The Young's modulus, density, volume per atom and bulk modulus of 12 crystals of space group C2/m that contain tellurium are given below. These values come from calculations with PET-MAD-S 1.6+D3(BJ) in UPET 0.3.1.

\begin{tabular}{lrrrr}
\hline
crystal & Young's modulus (GPa) & density (g/cm³) & volume per atom (Å³) & bulk modulus (GPa) \\
\hline
Bi4Te2Se3S & 49 & 7.484 & 30.179 & 34 \\
Sb2Te2Se & 45 & 6.224 & 30.824 & 31 \\
Bi6Te3Se4S2 & 46 & 7.414 & 30.111 & 34 \\
Bi4Sb2Te9 & 39 & 7.179 & 34.354 & 28 \\
Ga3Te2S & 37 & 4.856 & 28.295 & 23 \\
Sb4Te5Se & 44 & 6.258 & 31.946 & 30 \\
Bi2TeSeS & 41 & 7.359 & 29.631 & 28 \\
Bi2Sb2Te3Se3 & 46 & 6.905 & 30.811 & 33 \\
MoTeSe & 65 & 7.234 & 23.146 & 36 \\
W2TeSe3 & 58 & 9.240 & 21.931 & 42 \\
Bi2Sb4Te3Se6 & 47 & 6.633 & 29.400 & 36 \\
AsPTe3 & 49 & 6.037 & 26.884 & 36 \\
\hline
\end{tabular}

Look at the column for the Young's modulus. Its largest entry, 65 GPa, is that of MoTeSe. Its smallest entry, 37 GPa, is that of Ga3Te2S. There is a general trend between the bulk modulus and the Young's modulus. It is not strict, but a higher bulk modulus mostly means a higher Young's modulus. Bi2Sb4Te3Se6 and Bi4Te2Se3S run against this tendency. Although Bi2Sb4Te3Se6 has the higher bulk modulus (36 GPa, compared with 34 GPa for Bi4Te2Se3S), its Young's modulus of 47 GPa is lower than the 49 GPa of Bi4Te2Se3S. We now average the Young's modulus over two groups. For the 9 crystals that contain selenium, the mean is 49 GPa. For all others it is 42 GPa.